Point defects in crystals that contain oxygen and their calculated maximum atomic spin moment and maximum gap near the Fermi level

The following values are calculated, not measured: maximum atomic spin moment and maximum gap near the Fermi level for 16 point defects in crystals that contain oxygen, obtained with PBE+D3 in GPAW. Structural relaxation was carried out separately, with PBEsol, prior to these calculations.

```
crystal     crystal structure                                      defect  max. spin moment of an atom (μB)  max. gap near the Fermi level (eV)
AlGaO3                     R3  Ga vacancy (6-fold site), cell of 39 atoms                               0.2                                 3.9
GeO2                 P4_12_12                  Al-doped, cell of 24 atoms                               0.1                                 3.5
ZnCO3                    R-3c                Zn vacancy, cell of 39 atoms                               0.1                                 3.9
LuAl3O6                    R3                  Hg-doped, cell of 40 atoms                               0.1                                 3.6
Si3SnO8                    C2                  In-doped, cell of 24 atoms                               0.1                                 3.2
Al3GaO6                    R3  Al vacancy (site 3 of 3), cell of 39 atoms                               0.2                                 4.6
Al2Ga2SiO8               C2/m                Al vacancy, cell of 25 atoms                               0.4                                 3.5
Si3GeO8                    C2            F interstitial, cell of 25 atoms                               0.2                                 4.6
Al2O3                    R-3c                Al vacancy, cell of 39 atoms                               0.3                                 5.8
Na4SiO4                   P-1  Na vacancy (site 1 of 4), cell of 35 atoms                               0.1                                 3.5
Al2Ga2GeO8                 Cm  Ga vacancy (4-fold site), cell of 25 atoms                               0.4                                 2.7
SnSiO4                P-42_1m                                     12.5% N                               0.3                                 1.7
SiGeO4                P-42_1m                                     12.5% N                               0.3                                 2.2
LiAlO2                   R-3m                Al vacancy, cell of 27 atoms                               0.2                                 6.3
ZnO                  wurtzite                                     5.56% N                               0.1                                 0.6
SiO2                 P4_12_12                                     12.5% B                               0.1                                 5.5
```

Comparing the maximum gap near the Fermi level with the maximum atomic spin moment across the table, no consistent relation emerges. The maximum gap near the Fermi level ranges from 0.6 eV for ZnO with 5.56% N to 6.3 eV for the Al vacancy in LiAlO2.